## Computed lattice parameter a, density and minimum direct gap for a set of crystals of space group P-3m1 that contain tellurium

Using r2SCAN+rVV10 calculations run in VASP 6.6.1, the lattice parameter a, density and minimum direct gap were determined for 13 crystals of space group P-3m1 that contain tellurium. The results are shown below. Unlike the other columns, the mean atomic mass does not come from the calculations. It is fixed by the formula of each crystal.

| crystal | a (Å) | mean atomic mass (u) | density (g/cm³) | minimum direct gap (eV) |
|---|---|---|---|---|
| Ga2TeSe | 3.920 | 86.50 | 5.230 | 0.92 |
| GaInTeSe | 4.032 | 97.78 | 5.426 | 0.36 |
| BTe | 3.575 | 69.20 | 5.426 | 2.78 |
| GaInTe2 | 4.184 | 109.94 | 5.497 | 0.68 |
| ZnCdTe2 | 4.444 | 108.25 | 5.811 | 0.60 |
| Ge2P2Te5 | 4.037 | 93.91 | 5.947 | 0.28 |
| GeAs4Te6S | 4.016 | 97.50 | 6.040 | 0.45 |
| GeSb4Te6S | 4.221 | 113.11 | 6.147 | 0.34 |
| Sb2Te3 | 4.270 | 125.26 | 6.200 | 0.43 |
| Ge2As2Te5 | 4.115 | 103.68 | 6.263 | 0.41 |
| GeSb4Te7 | 4.275 | 121.07 | 6.326 | 0.36 |
| GeBi4Te7 | 4.364 | 150.15 | 7.426 | 0.78 |
| WMoTeSe3 | 3.366 | 107.38 | 8.131 | 1.16 |

On the whole, the lattice parameter a follows the mean atomic mass, with crystals of higher mean atomic mass mostly showing a larger lattice parameter a. A counterexample is provided by WMoTeSe3, whose mean atomic mass of 107.38 u is higher than the 93.91 u of Ge2P2Te5, while its lattice parameter a of 3.366 Å is smaller than that of Ge2P2Te5, which is 4.037 Å. Another such case concerns Sb2Te3 and ZnCdTe2. Of the two, Sb2Te3 has the higher mean atomic mass, 125.26 u as opposed to 108.25 u. Even so, its lattice parameter a is smaller, with 4.270 Å for Sb2Te3 and 4.444 Å for ZnCdTe2. The 3 crystals that contain selenium have a mean lattice parameter a of 3.773 Å, while the mean for the remaining crystals is 4.150 Å.